Below are the band gap, electron affinity and ionisation energy of 12 films that contain zirconium, obtained from PBE calculations in SIESTA.

```json
[
  {"crystal": "ZrO2(010)", "crystal structure": "P2_1/c", "film": "13.1 Å", "band gap (eV)": 2.34, "electron affinity (eV)": 1.10, "ionisation energy (eV)": 3.435},
  {"crystal": "Sr2ZrHfO6(001)", "crystal structure": "P2_1/c", "film": "11.7 Å", "band gap (eV)": 3.63, "electron affinity (eV)": 1.88, "ionisation energy (eV)": 5.515},
  {"crystal": "Zr3Hf2O10(100)", "crystal structure": "–", "film": "9 Å, Hf at the surface", "band gap (eV)": 3.11, "electron affinity (eV)": 1.97, "ionisation energy (eV)": 5.077},
  {"crystal": "MgZrN2(10-10)", "crystal structure": "R-3m", "film": "4.7 Å", "band gap (eV)": 0.36, "electron affinity (eV)": 2.75, "ionisation energy (eV)": 3.103},
  {"crystal": "ZrHfC2(10-10)", "crystal structure": "R-3m", "film": "3.8 Å", "band gap (eV)": 0.38, "electron affinity (eV)": 2.93, "ionisation energy (eV)": 3.311},
  {"crystal": "ZrHfNi2Sn2(11-20)", "crystal structure": "R3m", "film": "4.3 Å", "band gap (eV)": 0.32, "electron affinity (eV)": 3.55, "ionisation energy (eV)": 3.873},
  {"crystal": "ZrSiN2O(010)", "crystal structure": "Cc", "film": "5.7 Å", "band gap (eV)": 2.43, "electron affinity (eV)": 3.65, "ionisation energy (eV)": 6.081},
  {"crystal": "ZrSiO4(110)", "crystal structure": "I4_1/amd", "film": "4.7 Å", "band gap (eV)": 3.78, "electron affinity (eV)": 3.92, "ionisation energy (eV)": 7.693},
  {"crystal": "ZrTiO4(100)", "crystal structure": "Pmma", "film": "7.8 Å", "band gap (eV)": 2.37, "electron affinity (eV)": 4.14, "ionisation energy (eV)": 6.506},
  {"crystal": "Zr3Ti2O10(100)", "crystal structure": "–", "film": "9 Å, Ti at the surface", "band gap (eV)": 1.63, "electron affinity (eV)": 4.27, "ionisation energy (eV)": 5.891},
  {"crystal": "Zr3Sn2O10(100)", "crystal structure": "–", "film": "9 Å, Sn at the surface", "band gap (eV)": 0.44, "electron affinity (eV)": 5.26, "ionisation energy (eV)": 5.704},
  {"crystal": "ZrGeO4(100)", "crystal structure": "Cmmm", "film": "9.9 Å", "band gap (eV)": 0.41, "electron affinity (eV)": 7.01, "ionisation energy (eV)": 7.423}
]
```

The lowest ionisation energy, 3.103 eV, belongs to MgZrN2(10-10), and the highest, 7.693 eV, to ZrSiO4(110). Ordered by electron affinity, the crystals fall roughly into the same order of ionisation energy. ZrHfC2(10-10) is an exception: its electron affinity is larger than that of Sr2ZrHfO6(001) (2.93 eV against 1.88 eV), yet its ionisation energy is lower (3.311 eV against 5.515 eV). Zr3Sn2O10(100) and ZrSiO4(110) also break the trend: the electron affinity of Zr3Sn2O10(100) is larger, at 5.26 eV compared with 3.92 eV, yet its ionisation energy is lower, at 5.704 eV compared with 7.693 eV.